## Comparing work function and density of states near the Fermi level across films that contain aluminium

For 9 films that contain aluminium, we worked out the work function and density of states near the Fermi level. The method was LDA, and the program was GPAW. The table shows the values. The relaxation of the structures was done beforehand, with r2SCAN.

\begin{tabular}{lrrrr}
\hline
crystal & crystal structure & film & work function (eV) & DOS within 0.2 eV of the Fermi level (states/eV per atom) \\
\hline
Ti2AlCu(110) & Pmmm & 9.2 Å & 4.5 & 1.14 \\
TiAl(100) & P4/nmm & 5.6 Å & 3.8 & 1.00 \\
AlRu(110) & CsCl type & 12.6 Å & 5.0 & 0.92 \\
AlMoB(001) & Cmcm & 6.2 Å & 4.6 & 0.70 \\
Al2Cu(111) & antifluorite & 6.6 Å & 4.5 & 0.54 \\
Al2Pd(311) & antifluorite & 7.1 Å & 4.6 & 0.46 \\
Al2RhIr(110) & P4/mmm & 10.5 Å & 5.2 & 0.38 \\
MgAl2Cu(001) & Cmcm & 14.1 Å & 4.4 & 0.38 \\
AlCu(11-20) & WC type & 8.3 Å & 4.3 & 0.36 \\
\hline
\end{tabular}

For these crystals, the density of states near the Fermi level does not follow the work function in any clear way.